# Crystals of two elements: calculated maximum zone-centre phonon frequency without LO shift and minimum optical phonon frequency

The maximum zone-centre phonon frequency without LO shift and minimum optical phonon frequency of 11 crystals of two elements are listed below. They were computed with LAMMPS, using EAM.

```
crystal	max. phonon at Γ, no LO shift (cm⁻¹)	min. optical phonon at Γ (cm⁻¹)
Al5Cu (Cmmm)	407.10	217
CoAg2 (fluorite)	215.74	138
Ni3Au (Cu3Au type)	249.43	133
Cu3Ag (Cu3Au type)	233.23	128
TaMo2 (P-3m1)	233.91	125
TiW4 (C2/m)	295.76	110
AuPd (P4/mmm)	166.76	108
FePd3 (P4/mmm)	238.66	100
TaMo2 (Cmcm)	254.40	95
Cu2Au (CdI2 type)	255.53	78
Co4Ag (C2)	287.75	61
```

The maximum zone-centre phonon frequency without LO shift of Al5Cu is 407.10 cm⁻¹, the highest in the table. The maximum zone-centre phonon frequency without LO shift of AuPd is 166.76 cm⁻¹, the lowest. The minimum optical phonon frequency does not follow the maximum zone-centre phonon frequency without LO shift in any clear way in this table. The maximum zone-centre phonon frequency without LO shift averages 298.62 cm⁻¹ over the 3 crystals that contain copper. Over the rest it averages 242.80 cm⁻¹.